For 16 sheets that contain sulfur, we calculated the energy above the bulk, mean nearest-neighbour distance and density of states near the Fermi level with PBE+D3(BJ), using VASP, and gathered the results in the table.

| crystal | form | energy above the bulk (J/m²) | mean nearest-neighbour distance (Å) | DOS within 0.2 eV of the Fermi level (states/eV per atom) |
|---|---|---|---|---|
| GaCuTeS | 2 layers | 0.202 | 2.3888 | 0.473 |
| SnTeS | single layer | 0.369 | 2.7239 | 0.305 |
| NiPS3 | 2 layers | 0.391 | 2.1215 | 0.265 |
| Hf3TaSe7S | 2 layers | 0.491 | 2.5852 | 0.317 |
| TaWSeS3 | single layer | 0.563 | 2.4490 | 0.492 |
| ReMoS4 | single layer | 0.577 | 2.3903 | 0.510 |
| TiTaSe2S2 | 2 layers | 0.579 | 2.4783 | 0.443 |
| WS2 | 2 layers | 0.583 | 2.4090 | 0.259 |
| NbMoSeS3 | single layer | 0.592 | 2.4403 | 0.486 |
| W2Mo2Te7S | single layer | 0.593 | 2.6613 | 0.297 |
| TiMoS4 | 2 layers | 0.593 | 2.3992 | 0.543 |
| TaMo2SeS5 | single layer | 0.595 | 2.4270 | 0.372 |
| VPtSe3S | 2 layers | 0.618 | 2.4197 | 0.376 |
| Nb2WMoS8 | 2 layers | 0.620 | 2.4181 | 0.476 |
| PtSeS | 5 layers | 0.749 | 2.4482 | 0.165 |
| Ni2TeS | 4 layers | 0.846 | 2.3182 | 0.585 |

In this set, the density of states near the Fermi level does not follow the energy above the bulk in any obvious way. No crystal in the table exceeds the energy above the bulk of Ni2TeS, at 0.846 J/m², and none falls below that of GaCuTeS, at 0.202 J/m².